Density and volume per atom of crystals that contain tellurium

The table lists the density and volume per atom of 10 crystals that contain tellurium, calculated with MACE-MPA-0 in MACE. We take the mean atomic mass from the formula. It is not a calculation result.

| crystal | structure | density (g/cm³) | mean atomic mass (u) | volume per atom (Å³) |
|---|---|---|---|---|
| Sn5Te2Se3 | R-3m | 6.098 | 108.6 | 29.6 |
| Cd4Te3Se | I-42m | 5.411 | 113.9 | 35.0 |
| SnPb3Te4 | Pm-3m | 7.470 | 156.3 | 34.8 |
| BaCuTe2 | P4/nmm | 5.949 | 114.0 | 31.8 |
| Zn2Cd2Te3Se | R3m | 5.379 | 102.2 | 31.5 |
| Ba3Zn3P2TeO14 | P321 | 4.910 | 44.4 | 15.0 |
| Cd2BiPTe6 | P31m | 6.379 | 123.0 | 32.0 |
| InGeSbTe4 | I-4m2 | 6.174 | 117.1 | 31.5 |
| ZnCd2TeSe2 | P3m1 | 5.315 | 96.0 | 30.0 |
| Zn4Te2SeS | Pm | 5.071 | 78.5 | 25.7 |

A larger volume per atom usually goes with a higher mean atomic mass in this set. The trend fails for Cd4Te3Se against Cd2BiPTe6: Cd4Te3Se leads in volume per atom (35.0 Å³ against 32.0 Å³), but its mean atomic mass is lower (113.9 u against 123.0 u). For the 4 crystals that contain zinc, the volume per atom averages 25.6 Å³. The rest average 32.5 Å³.